**Effective electron mass and band gap, computed for crystals that contain hafnium**

This table covers 9 crystals that contain hafnium. Their effective electron mass and band gap were calculated with PBEsol+U using SIESTA 5.4.2. The crystal structures had been relaxed with PBE before these calculations. The mean atomic mass is not a calculated result. It follows from the chemical formula.

| crystal | mean atomic mass (u) | electron mass (mₑ) | band gap (eV) |
|---|---|---|---|
| ZrHfSi2O8 (I-4) | 38 | 6.189 | 4.1 |
| ZrHfGe2O8 (I-4) | 45 | 0.776 | 3.8 |
| ZrHfTi2O8 (I-4) | 41 | 3.572 | 3.4 |
| ZrHfTi2O8 (P2) | 41 | 0.736 | 3.0 |
| ZrHfSiO6 (P3m1) | 44 | 1.471 | 2.3 |
| ZrHfTiO6 (P3m1) | 46 | 1.782 | 2.3 |
| HfTi2Pb3O9 (P4mm) | 69 | 0.332 | 2.3 |
| HfSn3O8 (P2/m) | 55 | 0.214 | 1.1 |
| HfGe3O8 (P2/m) | 44 | 0.236 | 1.0 |

Between HfGe3O8, at 1.0 eV, and ZrHfSi2O8, at 4.1 eV, lie all other band gaps of the table. The effective electron mass and the band gap mostly rise together in this table. Compared with ZrHfTi2O8 (P2), ZrHfSiO6 has a larger effective electron mass, 1.471 mₑ against 0.736 mₑ. Even so, its band gap of 2.3 eV is smaller than that of ZrHfTi2O8 (P2), 3.0 eV. Another exception is formed by ZrHfTiO6 and ZrHfGe2O8, since ZrHfTiO6 combines the larger effective electron mass (1.782 mₑ, versus 0.776 mₑ for ZrHfGe2O8) with a band gap that is smaller (2.3 eV, versus 3.8 eV).